Maximum atomic spin moment and maximum gap near the Fermi level of point defects in crystals that contain oxygen

Consider the 12 point defects in crystals that contain oxygen in the table below, whose maximum atomic spin moment and maximum gap near the Fermi level have been obtained from DD-r2SCANH calculations run in the unnamed code. The crystal structures used here had been relaxed beforehand with another method, HSE06.

| crystal | crystal structure | defect | max. spin moment of an atom (μB) | max. gap near the Fermi level (eV) |
|---|---|---|---|---|
| GeO2 | P3_121 | Fe-doped, cell of 27 atoms | 3.5 | 3.9 |
| SrTiO3 | I4/mcm | Ir-doped, cell of 40 atoms | 2.2 | 2.9 |
| LiO | P6_3/mmc | Co-doped, cell of 72 atoms | 1.9 | 4.5 |
| Ga2O3 | C2/m | Cu-doped, cell of 30 atoms | 1.1 | 3.2 |
| Y2Si2O7 | C2/m | V-doped, cell of 33 atoms | 0.8 | 5.3 |
| ZrO2 | Pca2_1 | Ag-doped, cell of 24 atoms | 0.5 | 2.9 |
| LuVO4 | I4_1/amd | 12.5% P | 0.4 | 2.5 |
| ZnGeO3 | R3c | P-doped, cell of 40 atoms | 0.4 | 3.0 |
| ZnGa2O4 | spinel | Se-doped, cell of 28 atoms | 0.4 | 3.3 |
| AlAgO2 | Pna2_1 | P-doped, cell of 32 atoms | 0.3 | 1.9 |
| Al2O3 | Pbcn | Sn-doped, cell of 40 atoms | 0.2 | 4.5 |
| ZrSiO4 | I4_1/amd | B-doped, cell of 48 atoms | 0.2 | 5.3 |

The maximum gap near the Fermi level does not follow the maximum atomic spin moment in any obvious way here.